# Crystals of space group P2/m: band gaps

The table covers 10 crystals of space group P2/m. Their band gaps were obtained from calculations with LDA in Elk 10.4.9. The structures used here come from an earlier relaxation with PBE+D3(BJ). Mean atomic masses are taken from the chemical formula, not calculated.

\begin{tabular}{lrr}
\hline
crystal & mean atomic mass (u) & band gap (eV) \\
\hline
CaCdI4 & 110 & 2.100 \\
W2Se3S & 106 & 0.754 \\
GaCuCl4 & 46 & 0.623 \\
HfPtS4 & 84 & 0.550 \\
GaCuBr4 & 75 & 0.245 \\
ZrTaTe4 & 130 & 0.000 \\
ZrTaS4 & 67 & 0.000 \\
HfSnS4 & 71 & 0.000 \\
ZrSnS4 & 56 & 0.000 \\
ZrTaTe2S2 & 99 & 0.000 \\
\hline
\end{tabular}

Band gap and mean atomic mass show no consistent trend with respect to each other here.

Band gaps from LDA typically fall below experimental values.